Calculated distance to the site's neighbours, density of states near the Fermi level and change in volume per atom of point defects in crystals that contain selenium

The distance to the site's neighbours, density of states near the Fermi level and change in volume per atom in this table rest on calculations with PBE in VASP and cover 7 point defects in crystals that contain selenium.

```
crystal,crystal structure,defect,mean distance to neighbours (Å),DOS within 0.4 eV of the Fermi level (states/eV per atom),change in volume (%)
PdSe2,Pa-3,12.5% Cl,2.72,0.545,-0.4
LuSe,rock salt,"Y-doped, cell of 32 atoms",2.86,0.500,0.5
FeSe,NiAs type,12.5% As,2.51,1.111,-1.3
YSe,rock salt,"S-doped, cell of 32 atoms",2.74,0.516,-0.7
PtTeSe,P-3m1,"Rh-doped, cell of 24 atoms",2.65,0.393,-0.5
CuSe2,Pa-3,6.25% S,2.44,0.574,-1.1
PdSe,NiAs type,"Au-doped, cell of 36 atoms",2.77,0.563,0.8
```

The table shows a tendency for the distance to the site's neighbours to be larger when the change in volume per atom is larger. Compared with S-doped YSe, PdSe2 with 12.5% Cl has a larger change in volume per atom (-0.4 % against -0.7 %) and still a distance to the site's neighbours that is smaller (2.72 Å against 2.74 Å).